For 14 crystals that contain gallium, the shear modulus and elastic constant C44 were calculated with MACE-MPA-0 in MACE and are given in the table.

```
crystal,structure,shear modulus (GPa),C44 (GPa)
GaSbO4,P3_121,12.31,15
Li3Ga2Ag3,P-6m2,20.07,23
NaEuGa6,P4/mmm,22.00,26
Ga4SbAsP2,R3m,33.33,31
CaGa2Si2O8,P-3c1,40.51,33
Ga3InCd2O8,R-3m,48.30,42
GaBP2,P3m1,46.19,46
GaB6P7,R3m,72.22,63
TaGaO4,I4_1/amd,81.29,68
GaFe2Si,P-6m2,75.42,70
Mn3Ga2Co6Si,P-3m1,98.66,85
GaInN2,R-3m,91.59,93
LuGa2InO6,P-3m1,73.49,100
Ga2Ni6B,P-62m,69.79,105
```

The elastic constant C44 mostly increases along with the shear modulus. TaGaO4 does not follow this tendency. Compared with Ga2Ni6B, it has the higher shear modulus (81.29 GPa against 69.79 GPa), but the lower elastic constant C44 (68 GPa against 105 GPa). GaB6P7 and LuGa2InO6 have nearly the same shear modulus (72.22 GPa and 73.49 GPa), but their elastic constant C44 differs clearly (63 GPa and 100 GPa). The shear modulus ranges from 12.31 GPa for GaSbO4 to 98.66 GPa for Mn3Ga2Co6Si.